## Calculated mean nearest-neighbour distance, density and formation energy of crystals of space group R3m

For 9 crystals of space group R3m, we calculated the mean nearest-neighbour distance, density and formation energy with LDA, using CP2K 2026.2, and the results are collected in the table below. The column for mean atomic mass is derived from each formula and does not depend on the calculations.

| crystal | mean atomic mass (u) | mean nearest-neighbour distance (Å) | density (g/cm³) | formation energy (eV/atom) |
|---|---|---|---|---|
| Ge2C3 | 36.3 | 1.7772 | 5.64 | 0.808 |
| Ti2Si3Sn2C3 | 45.3 | 2.0686 | 5.01 | 0.456 |
| Ga4Sb3As | 89.9 | 2.5501 | 5.65 | -0.168 |
| GaTe | 98.7 | 2.5287 | 5.61 | -0.334 |
| GaSe | 74.3 | 2.4281 | 5.21 | -0.568 |
| ZrPbTe3 | 136.2 | 2.8946 | 7.44 | -0.645 |
| GaS | 50.9 | 2.3142 | 4.11 | -0.774 |
| ScBi2SbS6 | 77.7 | 2.6633 | 5.63 | -0.777 |
| MgZnCd2S4 | 55.3 | 2.4056 | 4.10 | -0.906 |

Among these crystals, ZrPbTe3 has the largest mean nearest-neighbour distance at 2.8946 Å, while Ge2C3 has the smallest at 1.7772 Å. There is a broad tendency for the mean nearest-neighbour distance to be larger in crystals whose mean atomic mass is higher. An exception is GaTe: its mean atomic mass is higher than that of ScBi2SbS6 (98.7 u against 77.7 u), yet its mean nearest-neighbour distance is smaller (2.5287 Å against 2.6633 Å). The mean nearest-neighbour distance grows steadily along GaS 2.3142 Å, GaSe 2.4281 Å, GaTe 2.5287 Å, in which only one element changes, each time to the next member down its group.

Calculations with LDA generally yield slightly smaller volumes than measurement, and correspondingly slightly higher densities.